Values of minimum optical phonon frequency and mean nearest-neighbour distance were calculated for 7 crystals that contain gallium using CHGNet 0.3.0 in the chgnet package and are tabulated here.

<table>
<tr><th>crystal</th><th>structure</th><th>min. optical phonon at Γ (cm⁻¹)</th><th>mean nearest-neighbour distance (Å)</th></tr>
<tr><td>GaInSb2</td><td>P-4m2</td><td>38</td><td>2.7497</td></tr>
<tr><td>GaInSb2</td><td>R3m</td><td>25</td><td>2.7375</td></tr>
<tr><td>Ga4Sb3P</td><td>P-43m</td><td>47</td><td>2.5083</td></tr>
<tr><td>AlGa2As3</td><td>Imm2</td><td>31</td><td>2.4778</td></tr>
<tr><td>AlGa2P3</td><td>P3m1</td><td>56</td><td>2.3798</td></tr>
<tr><td>GaInCdO4</td><td>R3m</td><td>62</td><td>2.0693</td></tr>
<tr><td>MgGaInO4</td><td>R3m</td><td>88</td><td>2.0146</td></tr>
</table>

Ranked by mean nearest-neighbour distance, the crystals largely fall in the reverse order in minimum optical phonon frequency, but the match is not exact. One exception is GaInSb2 (P-4m2) compared with GaInSb2 (R3m). Its mean nearest-neighbour distance of 2.7497 Å exceeds the 2.7375 Å of GaInSb2 (R3m), while its minimum optical phonon frequency of 38 cm⁻¹ is higher than the 25 cm⁻¹ of GaInSb2 (R3m). At 88 cm⁻¹, the minimum optical phonon frequency of MgGaInO4 is the highest in the set. The minimum optical phonon frequency of GaInSb2 (R3m), 25 cm⁻¹, is the lowest.